For 7 crystals that contain tin, the table gives the mean nearest-neighbour distance and density. These are calculated values, obtained with WC in GPAW. Keep in mind that the mean atomic mass is simply worked out from the formula and is not an output of the calculations.

| crystal | mean atomic mass (u) | mean nearest-neighbour distance (Å) | density (g/cm³) |
|---|---|---|---|
| Au7Sn (Fm-3m) | 187.2 | 2.94 | 17.3 |
| SnPb2S3 (Immm) | 104.9 | 2.90 | 7.0 |
| MgAuSn (half-Heusler) | 113.3 | 2.78 | 8.5 |
| Cd2SnS3 (P-3m1) | 73.3 | 2.74 | 5.8 |
| ZnSnAs2 (I-42d) | 83.5 | 2.49 | 5.5 |
| BeSnSeS (P3m1) | 59.7 | 2.37 | 4.2 |
| CuSnPF (P4/mmm) | 58.1 | 2.23 | 5.7 |

The density mostly follows the mean nearest-neighbour distance. Crystals whose mean nearest-neighbour distance is larger generally show a higher density. A case that breaks the pattern is SnPb2S3. Its mean nearest-neighbour distance of 2.90 Å is larger than the 2.78 Å of MgAuSn, and yet its density, at 7.0 g/cm³, is lower than the 8.5 g/cm³ of MgAuSn. Of all entries, Au7Sn has the highest density (17.3 g/cm³) and BeSnSeS has the lowest density (4.2 g/cm³).